Calculated here with PBE0 in VASP: band gaps of 9 crystals of space group P-3m1, one row per crystal. Before these calculations, all crystal structures had been relaxed with PBE+D3(BJ). The column for mean atomic mass is fixed by each formula and was not calculated.

```
crystal   mean atomic mass (u)  band gap (eV)
Mg3H4O5                   13.1            6.5
NiO2                      30.2            3.0
Al2S3                     30.0            2.6
Ga2TeSe                   86.5            1.8
Mo2Se3S                   76.8            1.6
Ga2S3                     47.1            1.6
Hf2Se3S                  104.3            1.6
ZrHf2Se6                 102.4            1.5
HfSn3Te8                 129.6            0.0
```

Looking down the band gap column, the values run from 0.0 eV for HfSn3Te8 to 6.5 eV for Mg3H4O5. Set side by side, band gap and mean atomic mass mostly run against each other, a larger band gap going with a lower mean atomic mass.

Compared with Ga2S3, Ga2TeSe has a larger band gap, 1.8 eV against 1.6 eV, and nevertheless a higher mean atomic mass, 86.5 u against 47.1 u. Among the 3 crystals that contain hafnium, the mean band gap comes to 1.0 eV, while the others have a mean of 2.9 eV.